We calculated the Fermi velocity, elastic constant C11, mean nearest-neighbour distance and elastic constant C44 of 9 elemental crystals with revPBE. The calculations were run in SIESTA, and the results are collected in the table below.

\begin{tabular}{lrrrrr}
\hline
crystal & structure & mean Fermi velocity (×10⁵ m/s) & C11 (GPa) & mean nearest-neighbour distance (Å) & C44 (GPa) \\
\hline
Pt & fcc & 3.93 & 279 & 2.82 & 67 \\
V & bcc & 3.82 & 250 & 2.62 & 29 \\
Ni & fcc & 2.78 & 222 & 2.51 & 117 \\
Pd & fcc & 2.66 & 183 & 2.80 & 64 \\
Au & fcc & 13.56 & 141 & 2.98 & 37 \\
Al & hcp & 14.75 & 130 & 2.84 & 14 \\
Ti & fcc & 3.25 & 127 & 2.93 & 60 \\
Mg & hcp & 9.36 & 60 & 3.19 & 21 \\
Hg & I4/mmm & 12.14 & 44 & 3.17 & 1 \\
\hline
\end{tabular}

The Fermi velocity and the elastic constant C44 tend to run in opposite directions here. Where the Fermi velocity is higher, the elastic constant C44 is mostly lower. Compare Pt with Ti: the Fermi velocity of Pt is higher (3.93 ×10⁵ m/s against 3.25 ×10⁵ m/s), while its elastic constant C44 is higher (67 GPa against 60 GPa). This runs against the tendency. The highest Fermi velocity in the table belongs to Al (14.75 ×10⁵ m/s). The lowest Fermi velocity belongs to Pd (2.66 ×10⁵ m/s).